### Results for crystals that contain silicon: density, Fermi velocity and volume per atom

The following table contains 8 crystals that contain silicon. For each, the density, Fermi velocity and volume per atom were computed with PBE in CP2K.

| crystal | structure | density (g/cm³) | mean Fermi velocity (×10⁵ m/s) | volume per atom (Å³) |
|---|---|---|---|---|
| Si3Sn | Fm-3m | 4.571 | 11.423 | 18.43 |
| OsSi | CsCl type | 14.052 | 8.466 | 12.90 |
| SiGeSn2 | R3m | 4.792 | 4.706 | 29.29 |
| TiTaSi2 | Cmmm | 7.735 | 4.631 | 15.29 |
| ZrTaSiN | R3m | 8.828 | 3.829 | 14.78 |
| MgSiSb2 | R3m | 3.811 | 3.431 | 32.24 |
| NbRuSi | half-Heusler | 7.093 | 3.154 | 17.33 |
| HfSiGe2 | R3m | 5.782 | 2.046 | 25.26 |

- In general, the density is lower where the volume per atom is larger, with some exceptions.
- One departure from the trend concerns SiGeSn2 and Si3Sn. With a volume per atom of 29.29 Å³, SiGeSn2 lies above Si3Sn at 18.43 Å³, but its density, 4.792 g/cm³, is higher than that of Si3Sn, 4.571 g/cm³.
- In the case of SiGeSn2 and Si3Sn, the larger volume per atom of SiGeSn2 is more than compensated by its mean atomic mass of 85 u, compared with 51 u. As a result, SiGeSn2 is the denser of the two.
- The density ranges from 3.811 g/cm³ for MgSiSb2 to 14.052 g/cm³ for OsSi.